## Exercise: gap between filled and empty levels and defect formation energy for point defects in crystals that contain zinc

Below are 7 point defects in crystals that contain zinc. For each one the gap between filled and empty levels and defect formation energy were calculated with PBEsol, using GPAW.

| crystal | crystal structure | defect | gap between filled and empty levels (eV) | defect formation energy (eV) |
|---|---|---|---|---|
| MgZnCdO3 | Cm | Mg-on-Zn antisite, +1% biaxial strain in the (11-20) plane, cell of 24 atoms | 1.106 | -2.8 |
| ZnTe | wurtzite | O interstitial, cell of 37 atoms | 1.301 | -0.4 |
| ZnHgSeS | R3m | S vacancy, cell of 27 atoms | 1.309 | 1.4 |
| Zn2Hg3Te4Se | R3m | Te vacancy (site 4 of 4), cell of 29 atoms | 0.000 | 1.7 |
| CdZnS2 | R3m | S vacancy (next to 1 Cd and 3 Zn), cell of 27 atoms | 1.708 | 3.4 |
| Zn2TeSe | P-4m2 | Se vacancy, cell of 31 atoms | 1.475 | 3.4 |
| Mg4ZnO5 | I4/m | O vacancy (next to 4 Mg and 2 Zn), cell of 39 atoms | 2.216 | 5.6 |

The O vacancy in Mg4ZnO5 has the largest gap between filled and empty levels in the table, 2.216 eV. The smallest gap between filled and empty levels belongs to the Te vacancy in Zn2Hg3Te4Se, with 0.000 eV. The defect formation energy and the gap between filled and empty levels mostly rise together. A crystal with a higher defect formation energy usually has a larger gap between filled and empty levels.

The trend has exceptions. One is the Te vacancy in Zn2Hg3Te4Se. Its defect formation energy is 1.7 eV, above the -0.4 eV of the O interstitial in ZnTe. But its gap between filled and empty levels, 0.000 eV, is smaller than the 1.301 eV of the O interstitial in ZnTe. 3 crystals in the table contain tellurium. Their mean gap between filled and empty levels is 0.925 eV. The other crystals have a mean gap between filled and empty levels of 1.585 eV. The energies below are for neutral defects, with atoms exchanged with the pure elements.